**Computed distance to the site's neighbours, maximum gap near the Fermi level and substitution energy for a set of indium-doped crystals**

The following table gives 6 indium-doped crystals together with their distance to the site's neighbours, maximum gap near the Fermi level and substitution energy, as obtained from rVV10 calculations run in the unnamed code.

<table>
<tr><th>crystal</th><th>crystal structure</th><th>defect</th><th>mean distance to neighbours (Å)</th><th>max. gap near the Fermi level (eV)</th><th>substitution energy (eV)</th></tr>
<tr><td>PbO</td><td>Pbcm</td><td>In-doped, cell of 32 atoms</td><td>2.27</td><td>0.78</td><td>0.616</td></tr>
<tr><td>GeSnSeS</td><td>Pm</td><td>In-doped, cell of 32 atoms</td><td>2.76</td><td>0.58</td><td>0.072</td></tr>
<tr><td>Hf2SnSe3S3</td><td>P3m1</td><td>In-doped, cell of 36 atoms</td><td>2.66</td><td>0.40</td><td>0.402</td></tr>
<tr><td>Sc2Ge2Te5</td><td>P-3m1</td><td>In-doped, cell of 36 atoms</td><td>3.13</td><td>0.38</td><td>−0.188</td></tr>
<tr><td>SiS2</td><td>P2_1/c</td><td>In-doped, cell of 36 atoms</td><td>2.50</td><td>2.71</td><td>1.928</td></tr>
<tr><td>ZrSeS</td><td>Cm</td><td>In-doped, cell of 36 atoms</td><td>2.75</td><td>0.60</td><td>3.982</td></tr>
</table>

The maximum gap near the Fermi level runs against the distance to the site's neighbours here. In most pairs of crystals, the one with the larger distance to the site's neighbours has the smaller maximum gap near the Fermi level. Look at In-doped GeSnSeS and In-doped Hf2SnSe3S3 to see that the rule is not strict: In-doped GeSnSeS has a larger distance to the site's neighbours (2.76 Å against 2.66 Å), but a larger maximum gap near the Fermi level (0.58 eV against 0.40 eV). Of all the crystals in the table, In-doped SiS2 has the largest maximum gap near the Fermi level, at 2.71 eV, and In-doped Sc2Ge2Te5 the smallest maximum gap near the Fermi level, at 0.38 eV. We treat every defect as neutral, and the defect energies assume that atoms are exchanged with the pure elements.